Minimum direct gaps for a set of crystals that contain potassium

The table covers 11 crystals that contain potassium. Their minimum direct gaps were not measured but calculated, using HSE06 as implemented in PySCF. Relaxed structures were taken from prior r2SCAN calculations. Mean atomic masses were taken from the formulas, not from the calculations.

| crystal | minimum direct gap (eV) | mean atomic mass (u) |
|---|---|---|
| KClO3 (R3m) | 6.689 | 24.5 |
| KSrCO3F (P-6m2) | 6.062 | 29.4 |
| KNbO3 (R3m) | 4.536 | 36.0 |
| K3P (P6_3/mmc) | 1.037 | 37.1 |
| KCl (rock salt) | 6.457 | 37.3 |
| K2PdCl4 (P4/mmm) | 2.855 | 46.6 |
| KBr (rock salt) | 5.456 | 59.5 |
| K3Sb (Fm-3m) | 1.361 | 59.8 |
| K3AuO (Pm-3m) | 1.337 | 66.1 |
| K2Te (antifluorite) | 2.854 | 68.6 |
| K3Bi (P6_3/mmc) | 0.536 | 81.6 |

The largest minimum direct gap in the table belonged to KClO3 (6.689 eV), the smallest to K3Bi (0.536 eV). Where the mean atomic mass was higher, the minimum direct gap was mostly smaller. Not every pair followed it. KBr had a higher mean atomic mass than K3P (59.5 u against 37.1 u), but a minimum direct gap of 5.456 eV, which was larger than the 1.037 eV of K3P. A close match in mean atomic mass (59.5 u for KBr, 59.8 u for K3Sb) did not carry over to the minimum direct gap, which was 5.456 eV and 1.361 eV respectively. The 3 crystals that contain chlorine averaged 5.334 eV in minimum direct gap, while all other crystals averaged 2.897 eV.